For 7 crystals that contain carbon, the table gives the density, longitudinal speed of sound and elastic constant C12 as calculated with GFN1-xTB in tblite 0.8.0. Unlike the other columns, the mean atomic mass is taken from the formula, not from the calculations.

| crystal | structure | density (g/cm³) | longitudinal speed of sound (km/s) | C12 (GPa) | mean atomic mass (u) |
|---|---|---|---|---|---|
| SiC3 | P-4m2 | 3.24 | 13.713 | 77 | 16 |
| Si3SnC4 | P-43m | 4.45 | 8.818 | 138 | 31 |
| Ge5PbC6 | P3m1 | 6.77 | 6.414 | 90 | 54 |
| VC | rock salt | 5.97 | 7.859 | 117 | 31 |
| Si3C5 | P-43m | 3.10 | 12.456 | 170 | 18 |
| Ge7C5 | R3 | 5.42 | 6.357 | 73 | 47 |
| Si3Ge3SnC | P3m1 | 4.33 | 5.448 | 71 | 54 |

In most cases, where the longitudinal speed of sound is higher, the mean atomic mass is lower. Compare Ge5PbC6 and Ge7C5: the first has the higher longitudinal speed of sound, 6.414 km/s against 6.357 km/s, but its mean atomic mass is higher, 54 u against 47 u.

The highest longitudinal speed of sound in the table belongs to SiC3, the lowest longitudinal speed of sound to Si3Ge3SnC. Averaged over the 3 crystals that contain germanium, the longitudinal speed of sound is 6.073 km/s. Over the remaining crystals it is 10.711 km/s.